The table lists the density, minimum direct gap and volume per atom of 9 crystals of two elements. All values were calculated with vdW-DF3-opt2 in Quantum ESPRESSO.

```
crystal  structure  density (g/cm³)  minimum direct gap (eV)  volume per atom (Å³)
SiO2     CdI2 type            3.488                    6.242                 9.535
Si3N4       P6_3/m            3.146                    4.486                10.578
WO3         P4/nmm            6.861                    0.606                14.028
GaN       P4_2/mnm            5.760                    1.772                12.069
BiO2          C2/c            9.308                    1.176                14.331
H4C5        P2_1/c            1.304                    3.030                 9.068
GaN      rock salt            7.274                    2.503                 9.557
SiS2     CdI2 type            2.813                    1.928                18.143
Cu2O         Pn-3m            6.161                    0.604                12.855
```

- Ordering the crystals by rising volume per atom puts them roughly in order of falling minimum direct gap.
- SiS2 and Cu2O go against this. SiS2 has the larger volume per atom (18.143 Å³ against 12.855 Å³), yet its minimum direct gap is larger (1.928 eV against 0.604 eV).
- Of all entries, SiS2 has the largest volume per atom (18.143 Å³) and H4C5 the smallest volume per atom (9.068 Å³).
- The volume per atom of SiO2 (9.535 Å³) is close to that of GaN (rock salt) (9.557 Å³). Their minimum direct gap, however, differs clearly, at 6.242 eV against 2.503 eV.